Computed distance to the site's neighbours and maximum atomic spin moment for a set of point defects in crystals that contain oxygen

The table lists the distance to the site's neighbours and maximum atomic spin moment of 12 point defects in crystals that contain oxygen, which I calculated with PBEsol in Quantum ESPRESSO 7.5.

| crystal | crystal structure | defect | mean distance to neighbours (Å) | max. spin moment of an atom (μB) |
|---|---|---|---|---|
| YCuO2 | R-3m | Pb-doped, cell of 28 atoms | 2.3384 | 0.061 |
| CO2 | P4_12_12 | 25% Sb | 2.0474 | 0.154 |
| SrTi2PbO6 | Pmm2 | 8.33% N | 2.0099 | 0.403 |
| Sr2HfRuO6 | C2/m | 16.7% N | 1.9785 | 0.560 |
| NbInO4 | P2/c | W-doped, cell of 24 atoms | 1.9607 | 0.216 |
| YNbO4 | C2/c | 6.25% N | 1.9078 | 0.502 |
| CrO2 | P4_2/mnm | Al-doped, cell of 24 atoms | 1.8932 | 1.656 |
| LaAuO2 | R-3m | 14.3% Ni | 1.7586 | 0.817 |
| CdSeO3 | Pnma | 8.33% N | 1.7542 | 0.445 |
| SiO2 | P3_221 | 5.56% N | 1.7083 | 0.512 |
| Na2PHO4 | P2_1 | N-doped, cell of 32 atoms | 1.6114 | 0.464 |
| MnSO4 | Cmcm | 4.17% N | 1.5527 | 3.977 |

MnSO4 with 4.17% N has the largest maximum atomic spin moment in the table (3.977 μB), and Pb-doped YCuO2 has the smallest maximum atomic spin moment (0.061 μB). Most crystals with a larger maximum atomic spin moment have a smaller distance to the site's neighbours. Sr2HfRuO6 with 16.7% N and CdSeO3 with 8.33% N go against this. Sr2HfRuO6 with 16.7% N has the larger maximum atomic spin moment of the two (0.560 μB against 0.445 μB), but its distance to the site's neighbours of 1.9785 Å is larger than the 1.7542 Å of CdSeO3 with 8.33% N.